Computed band gap and lattice parameter c across crystals of space group P-42_1m that contain oxygen

Below are 9 crystals of space group P-42_1m that contain oxygen with their band gap and lattice parameter c, each calculated in CP2K 2026.2 using PBE.

```
crystal  band gap (eV)  c (Å)
NbMoO4           0.000  5.771
VAlO4            0.921  5.725
NbVO4            0.000  6.003
ZrHfO4           3.704  6.510
VGaO4            0.552  5.894
ZrGeO4           2.186  6.256
TaMoO4           0.000  5.827
NbWO4            0.000  5.718
HfTiO4           2.265  6.202
```

Across the table, band gaps and lattice parameters c mostly rise together. Compare VAlO4 with NbVO4: the band gap of VAlO4 is larger at 0.921 eV (against 0.000 eV), but its lattice parameter c of 5.725 Å is smaller than the 6.003 Å of NbVO4.